**Crystals that contain tantalum compared by density of states near the Fermi level, mean nearest-neighbour distance and formation energy**

Computed with PBEsol (VASP 6.6.1): density of states near the Fermi level, mean nearest-neighbour distance and formation energy for 9 crystals that contain tantalum.

| crystal | structure | DOS within 0.2 eV of the Fermi level (states/eV per atom) | mean nearest-neighbour distance (Å) | formation energy (eV/atom) |
|---|---|---|---|---|
| TaNb2N3 | Amm2 | 0.09 | 2.210 | −1.3733 |
| Hf2TaC2N | P-3m1 | 0.25 | 2.248 | −1.2882 |
| TaNbN | P31m | 0.36 | 2.140 | −1.0916 |
| TiTa2VSi4 | Pmm2 | 0.43 | 2.579 | −0.4167 |
| Ta2VC3 | P-6 | 0.49 | 2.096 | −0.0541 |
| TiTaSiGe | Pm | 0.54 | 2.522 | −0.5279 |
| TaMoC2 | Imm2 | 0.59 | 2.186 | −0.2389 |
| TaCu | Cmcm | 0.71 | 2.569 | 0.1081 |
| ScTaNb2Mn2 | Imm2 | 0.73 | 2.626 | −0.0242 |

At 0.1081 eV/atom, the formation energy of TaCu is the highest here. The formation energy of TaNb2N3, −1.3733 eV/atom, is the lowest. Where the density of states near the Fermi level is higher, the formation energy is mostly higher as well.

One exception is TiTaSiGe. Its density of states near the Fermi level is higher than that of TiTa2VSi4 (0.54 states/eV per atom vs 0.43 states/eV per atom), but its formation energy is lower (−0.5279 eV/atom vs −0.4167 eV/atom). The formation energy averages −1.2510 eV/atom over the 3 crystals that contain nitrogen and −0.1923 eV/atom over the rest.